Table of maximum instantaneous d-shell moment and Sommerfeld coefficient for 10 crystals that contain iron. The calculations were done in w2dynamics 1.1.5 on the bands of Quantum ESPRESSO 7.5 with PBEsol+DMFT. Before these calculations, all structures had been relaxed with PBEsol. The calculations assume a paramagnet at 600 K.

| crystal | structure | max. instantaneous moment of a d shell (μB) | Sommerfeld coefficient γ (mJ/(K²·mol of atoms)) |
|---|---|---|---|
| Al3Fe4 | I4/mmm | 2.10 | 21.29 |
| GaFe3 | P6_3/mmc | 2.19 | 20.62 |
| Fe3Co5 | I4/mmm | 2.30 | 13.66 |
| YFe2Ge2 | I4/mmm | 1.83 | 4.13 |
| FeS | NiAs type | 1.72 | 4.01 |
| FeGe | P6/mmm | 1.92 | 20.10 |
| Cr5Fe | Cmmm | 2.00 | 7.60 |
| AlFe | CsCl type | 1.73 | 5.57 |
| TaNbFe6 | P4/mmm | 1.90 | 9.76 |
| FeNiP | P-62m | 1.93 | 8.92 |

The maximum instantaneous d-shell moment of Fe3Co5 is largest in the table at 2.30 μB, while that of FeS is smallest at 1.72 μB. Roughly speaking, maximum instantaneous d-shell moment follows Sommerfeld coefficient: a larger Sommerfeld coefficient mostly goes with a larger maximum instantaneous d-shell moment. Al3Fe4 and Fe3Co5 don't fit this. The Sommerfeld coefficient of Al3Fe4 is larger (21.29 mJ/(K²·mol of atoms) vs. 13.66 mJ/(K²·mol of atoms)), but its maximum instantaneous d-shell moment of 2.10 μB is smaller than the 2.30 μB of Fe3Co5.